**Calculated formation energy, effective electron mass, band gap and mean nearest-neighbour distance of crystals of 5 elements**

This table gives calculated formation energy, effective electron mass, band gap and mean nearest-neighbour distance for 12 crystals of 5 elements. The method is PBEsol, and the program is VASP 6.6.1. As a rule, PBEsol gives band gaps below the measured ones.

| crystal | structure | formation energy (eV/atom) | electron mass (mₑ) | band gap (eV) | mean nearest-neighbour distance (Å) |
|---|---|---|---|---|---|
| CdPbTeSO6 | Pm | -1.20 | 1.03 | 2.17 | 1.877 |
| Sc4AlGa2BN8 | P1 | -1.19 | 1.03 | 1.42 | 1.869 |
| Y3ZnTlAs2P2 | Cmm2 | -0.73 | 0.69 | 0.82 | 2.636 |
| Y2Sc2AlInN6 | P2/m | -1.37 | 0.36 | 0.72 | 2.258 |
| CsRbInAgCl6 | F-43m | -1.42 | 0.26 | 0.78 | 2.765 |
| Cs2InAgBr2Cl4 | I4/mmm | -1.39 | 0.23 | 0.42 | 2.811 |
| MgZnGaAgS4 | I-4 | -0.82 | 0.19 | 1.80 | 2.335 |
| AlGaIn2S5O | Cm | -0.86 | 0.18 | 0.68 | 2.267 |
| Zn4Be2Te2Se3S | Cm | -0.55 | 0.17 | 0.98 | 2.344 |
| Zn6Cd6TeSe2S9 | P31m | -0.64 | 0.12 | 0.93 | 2.396 |
| MgCdCu4Si2Se8 | Pm | -0.44 | 0.09 | 0.59 | 2.361 |
| Cd2Ag4GeSnS8 | Pm | -0.35 | 0.09 | 0.36 | 2.389 |

There is a tendency for the formation energy to be lower in crystals whose effective electron mass is larger. The tendency does not hold for Sc4AlGa2BN8 and CsRbInAgCl6. The effective electron mass of Sc4AlGa2BN8 is larger (1.03 mₑ against 0.26 mₑ), but its formation energy is higher (-1.19 eV/atom against -1.42 eV/atom). Y3ZnTlAs2P2 and Cs2InAgBr2Cl4 also break the trend. The effective electron mass of Y3ZnTlAs2P2 is larger (0.69 mₑ vs. 0.23 mₑ), but its formation energy is higher (-0.73 eV/atom vs. -1.39 eV/atom). Among the 3 crystals that contain selenium, the mean effective electron mass is 0.13 mₑ. The other crystals give a mean of 0.45 mₑ.